Results for crystals of two elements, volume per atom and density

For 11 crystals of two elements, I calculated volume per atom and density with PBE in the unnamed code, and the table collects them.

| crystal | volume per atom (Å³) | density (g/cm³) |
|---|---|---|
| La2O (P-6m2) | 27.49 | 5.9 |
| WF3 (Cu3Au type) | 10.24 | 9.8 |
| Al3Os (Cu3Au type) | 14.52 | 7.8 |
| Ti3W (Cu3Au type) | 16.81 | 8.1 |
| TaW4 (I4/m) | 16.92 | 18.0 |
| Cs2Cl (R-3m) | 56.65 | 2.9 |
| As2Se (P-3m1) | 24.10 | 5.3 |
| Hf5H2 (P-3m1) | 17.03 | 12.5 |
| CsBa3 (I4/mmm) | 71.88 | 3.1 |
| Sr3Br (P4/mmm) | 48.34 | 2.9 |
| Ti2W3 (P6_3/mmc) | 16.63 | 12.9 |

CsBa3 has the largest volume per atom here (71.88 Å³), and WF3 the smallest (10.24 Å³). In general, a larger volume per atom goes with a lower density in this table.

Not every crystal follows the trend. For TaW4 the volume per atom is 16.92 Å³, larger than the 10.24 Å³ of WF3, and still its density (18.0 g/cm³) is higher than that of WF3 (9.8 g/cm³). Density is mean atomic mass over volume per atom. For TaW4 the mass is 183 u, for WF3 it is 60 u, and this gap is large enough that TaW4 is the denser crystal despite its larger volume per atom. Between Ti3W and TaW4 there is little difference in volume per atom (16.81 Å³ vs. 16.92 Å³), but a clear one in density (8.1 g/cm³ vs. 18.0 g/cm³). Splitting the table, the 4 crystals that contain tungsten average 15.15 Å³ in volume per atom, and the others 37.14 Å³.

With PBE, volumes tend to be slightly too large, and densities correspondingly slightly too low.